Computed effective electron mass, minimum direct gap and lattice parameter c for crystals of space group Aem2

The table below lists the effective electron mass, minimum direct gap and lattice parameter c of 11 crystals of space group Aem2, all calculated with PBEsol in VASP.

```
crystal       electron mass (mₑ)  minimum direct gap (eV)   c (Å)
LaMgAlO4                   0.439                     2.60  12.598
LaYMgO4                    1.123                     3.89  11.921
LaLuMgO4                   1.242                     4.03  11.812
LaMgScO4                   1.095                     3.55  11.699
AlIn3AsP3                  0.073                     0.84  11.623
In2CdSe4                   0.091                     0.65  11.562
ZnIn2Se4                   0.095                     0.84  11.478
Al2Ga2SbAs2P               0.145                     0.72  11.446
GaInHgS4                   0.145                     0.81  11.104
LiGaTeS                    0.305                     0.98  11.095
GaH3NF3                    0.541                     5.54   9.593
```

Of all the entries, LaLuMgO4 reaches the largest effective electron mass (1.242 mₑ), while AlIn3AsP3 has the smallest effective electron mass (0.073 mₑ). Crystals with a larger effective electron mass mostly show a larger minimum direct gap too, although not every pair need follow this. One departure concerns Al2Ga2SbAs2P and AlIn3AsP3. With 0.145 mₑ, Al2Ga2SbAs2P has a larger effective electron mass than AlIn3AsP3 with 0.073 mₑ, but its minimum direct gap is smaller: 0.72 eV compared with 0.84 eV. Another case runs against the tendency as well. Although the effective electron mass of LaYMgO4 (1.123 mₑ) is larger than that of GaH3NF3 (0.541 mₑ), the minimum direct gap of LaYMgO4 is smaller than that of GaH3NF3, with 3.89 eV against 5.54 eV. Averaged over the 4 crystals that contain magnesium, the effective electron mass is 0.975 mₑ. For the remaining crystals it is 0.199 mₑ.